We calculated the minimum optical phonon frequency, maximum zone-centre phonon frequency without LO shift and volume per atom of 10 crystals that contain arsenic. The method was r2SCAN, and the program was VASP 6.6.1.

| crystal | min. optical phonon at Γ (cm⁻¹) | max. phonon at Γ, no LO shift (cm⁻¹) | volume per atom (Å³) |
|---|---|---|---|
| KAs4IO6 (P6/mmm) | 42.39 | 794.9 | 18.750 |
| AlBAs2 (R3m) | 95.92 | 638.0 | 18.298 |
| GaIn5As2N4 (P31m) | 60.78 | 583.8 | 18.439 |
| Al5As3P2 (R3m) | 60.56 | 460.8 | 21.879 |
| Al2AsP (P3m1) | 67.23 | 445.9 | 21.647 |
| AlTlAsP (R3m) | 51.78 | 414.0 | 25.079 |
| Ga3SbAsP (P3m1) | 50.58 | 355.4 | 23.849 |
| In4SbAsP2 (R3m) | 32.55 | 318.8 | 28.657 |
| Ga2InSbAs2 (I-4m2) | 58.61 | 242.4 | 26.669 |
| Sr2AuAs (Heusler) | 64.77 | 126.6 | 27.606 |

Of all crystals here, In4SbAsP2 has the largest volume per atom. Its value is 28.657 Å³. The smallest volume per atom belongs to AlBAs2, with 18.298 Å³. In most cases, a crystal with a larger volume per atom has a lower maximum zone-centre phonon frequency without LO shift. This is a tendency, not a law.

Among the departures from this tendency is KAs4IO6. Its volume per atom of 18.750 Å³ exceeds the 18.298 Å³ of AlBAs2, whereas its maximum zone-centre phonon frequency without LO shift (794.9 cm⁻¹) is higher than the 638.0 cm⁻¹ found for AlBAs2. The volume per atom averages 26.392 Å³ over the 3 crystals that contain antimony. Over the other crystals it averages 21.671 Å³.